**Results for crystals of space group R3c that contain oxygen, band gaps**

For 11 crystals of space group R3c that contain oxygen, band gaps were computed with LDA, using VASP, and are collected below. For the structures, a prior PBE relaxation was used. The column for mean atomic mass is fixed by each formula and was not calculated.

```
crystal,mean atomic mass (u),band gap (eV)
LaBiO3,79.18,3.1
RuBiO3,71.61,0.0
BiFeO3,62.56,0.7
ScBiO3,60.39,3.0
TiIrO3,57.62,0.0
LiTaO3,47.18,3.6
MnRuO3,40.80,0.0
VRuO3,40.00,0.0
TiVO3,29.36,0.0
ScAlO3,23.99,4.6
MgSiO3,20.08,4.9
```

Those that contain ruthenium, 3 in number, average a band gap of 0.0 eV. For the other crystals the mean is 2.5 eV. For this set, mean atomic mass shows no obvious dependence on band gap.